## Mean nearest-neighbour distance, formation energy and density of crystals of three elements

What follows are the calculated mean nearest-neighbour distance, formation energy and density of 14 crystals of three elements. The method was MACE-MPA-0+D3(BJ), and the program was MACE 0.3.16. The calculations did not produce the mean atomic mass. It follows from the formula of each crystal.

| crystal | mean atomic mass (u) | mean nearest-neighbour distance (Å) | formation energy (eV/atom) | density (g/cm³) |
|---|---|---|---|---|
| CsLaTe2 (R-3m) | 131.8 | 3.3792 | −1.48 | 5.14 |
| Bi2Te2S (Cm) | 141.0 | 2.8655 | −0.24 | 7.73 |
| CaAgAs (P-62m) | 74.3 | 2.8163 | −0.82 | 5.93 |
| Bi3AsSe6 (Cm) | 117.6 | 2.7938 | −0.36 | 7.24 |
| Cd4Te3Se (Pm) | 113.9 | 2.7472 | −0.41 | 5.65 |
| GaIn5As6 (Pm) | 91.1 | 2.5906 | −0.19 | 5.45 |
| RbKS3 (Cmc2_1) | 44.1 | 2.5522 | −0.96 | 2.57 |
| Al4Sb3As (P-43m) | 68.5 | 2.5469 | −0.15 | 4.19 |
| NbAlFe2 (Heusler) | 57.9 | 2.5442 | −0.42 | 7.58 |
| WMoSe4 (Pmma) | 99.3 | 2.5320 | −0.65 | 8.00 |
| Li2ICl (P4mm) | 44.1 | 2.5006 | −1.70 | 3.22 |
| GaInS2 (P-6m2) | 62.2 | 2.4402 | −0.66 | 4.29 |
| LaScO3 (C2/m) | 46.4 | 2.1198 | −3.65 | 5.31 |
| Cu8Se3O (F-43m) | 63.4 | 2.0617 | 0.17 | 5.25 |

The mean nearest-neighbour distance is largest for CsLaTe2 (3.3792 Å) and smallest for Cu8Se3O (2.0617 Å). Crystals with a higher mean atomic mass tend to have a larger mean nearest-neighbour distance as well. Cu8Se3O and RbKS3 go against this tendency. Cu8Se3O has the higher mean atomic mass, 63.4 u against 44.1 u. Yet its mean nearest-neighbour distance is smaller, 2.0617 Å against 2.5522 Å.